Mean nearest-neighbour distance and density for a set of crystals that contain oxygen

Here are calculated values for 7 crystals that contain oxygen, covering mean nearest-neighbour distance and density, obtained with CHGNet 0.3.0+D3(BJ) using the chgnet package. Unlike the other columns, the mean atomic mass is simply worked out from the formula.

| crystal | mean nearest-neighbour distance (Å) | mean atomic mass (u) | density (g/cm³) |
|---|---|---|---|
| V2O5 (Cmcm) | 1.7183 | 25.98 | 3.10 |
| ZnSeO4 (P2/c) | 1.8062 | 34.72 | 5.59 |
| Zn5CdO6 (Cm) | 1.9986 | 44.61 | 5.78 |
| Ce2TiO6 (P-3m1) | 2.1692 | 47.12 | 6.51 |
| In2O3 (R-3c) | 2.1381 | 55.53 | 7.11 |
| SrHfO3 (P4/mbm) | 2.1845 | 62.82 | 7.62 |
| La2O3 (P-3m1) | 2.4252 | 65.16 | 6.64 |

Crystals with a higher mean atomic mass tend to have a larger mean nearest-neighbour distance as well, though the trend is not strict. This does not hold for In2O3 and Ce2TiO6: the mean atomic mass of In2O3 is higher (55.53 u compared with 47.12 u), but its mean nearest-neighbour distance is smaller, 2.1381 Å against 2.1692 Å. Looking at the mean nearest-neighbour distance, the extremes are La2O3 at 2.4252 Å and V2O5 at 1.7183 Å.